**Calculated band gap and electron affinity of films with (001) faces that contain oxygen**

Calculations with SCAN in VASP gave band gap and electron affinity for 10 films with (001) faces that contain oxygen. The results are listed below. These calculations start from structures relaxed with another method, PBEsol.

\begin{tabular}{lrrrr}
\hline
crystal & crystal structure & film & band gap (eV) & electron affinity (eV) \\
\hline
LaNbO4(001) & I4\_1/a & 11.5 Å & 4.3 & 2.9 \\
MgO(001) & rock salt & 12.6 Å & 4.3 & 1.2 \\
Zn2Te3O8(001) & C2/c & 11.5 Å & 3.6 & 2.5 \\
Al2O3(001) & C2/m & 10.9 Å & 3.4 & 3.5 \\
TaAlO4(001) & – & 10 Å, O at the surface & 3.4 & 3.7 \\
TiO2(001) & Pnma & 13.5 Å & 3.0 & 3.9 \\
LuVO4(001) & I4\_1/a & 11.0 Å & 2.9 & 4.9 \\
Zr3S2O4(001) & – & 8 Å, S at the surface & 1.8 & 5.2 \\
Zr3Se2O4(001) & – & 8 Å, Se at the surface & 1.1 & 5.0 \\
SnO2(001) & rutile & 9.6 Å & 1.1 & 5.9 \\
\hline
\end{tabular}

Crystals with a larger band gap mostly have a smaller electron affinity. Compare LaNbO4(001) and Zn2Te3O8(001). For LaNbO4(001), the band gap is 4.3 eV, for Zn2Te3O8(001) it is 3.6 eV. So the band gap of LaNbO4(001) is larger. But the electron affinity of LaNbO4(001), 2.9 eV, is larger than that of Zn2Te3O8(001), 2.5 eV.